Each row is one of 11 crystals that contain arsenic. The columns give the mean nearest-neighbour distance, estimated Vickers hardness, density and longitudinal speed of sound. These are calculated values (SevenNet-0, SevenNet 0.13.0).

```
crystal      structure  mean nearest-neighbour distance (Å)  estimated Vickers hardness (GPa)  density (g/cm³)  longitudinal speed of sound (km/s)
In3SbAs2          P3m1                               2.7040                               2.0              5.3                                3.27
In6Sb2AsP3        P31m                               2.6365                               2.1              5.0                                3.43
AlGa3In2As6       P3m1                               2.5240                               3.1              4.9                                3.98
In2AsP            Pmm2                               2.6010                               3.4              5.0                                3.98
AlInAs2          P-4m2                               2.5456                               3.5              4.6                                4.29
Al2SbAs          P-4m2                               2.5480                               3.3              3.9                                4.66
Al4BSbAs4         Imm2                               2.3374                               4.6              4.0                                5.22
Al2Ga4As3P3      P-4m2                               2.4128                               4.8              4.1                                5.32
GaB3As4           Pmm2                               2.1387                               6.6              5.3                                5.49
Al4As3P           P3m1                               2.4390                               5.3              3.3                                6.03
B2AsP            P-4m2                               2.0094                               9.0              4.1                                7.38
```

B2AsP has the highest estimated Vickers hardness in the table, with 9.0 GPa. In3SbAs2 has the lowest estimated Vickers hardness, with 2.0 GPa. Crystals with a higher estimated Vickers hardness tend to have a higher longitudinal speed of sound as well.

Compare In2AsP (estimated Vickers hardness 3.4 GPa, longitudinal speed of sound 3.98 km/s) with Al2SbAs (estimated Vickers hardness 3.3 GPa, longitudinal speed of sound 4.66 km/s). In2AsP has the higher estimated Vickers hardness, yet the lower longitudinal speed of sound. Split the table into two groups. The 3 crystals that contain boron have a mean estimated Vickers hardness of 6.7 GPa. The rest have a mean of 3.4 GPa.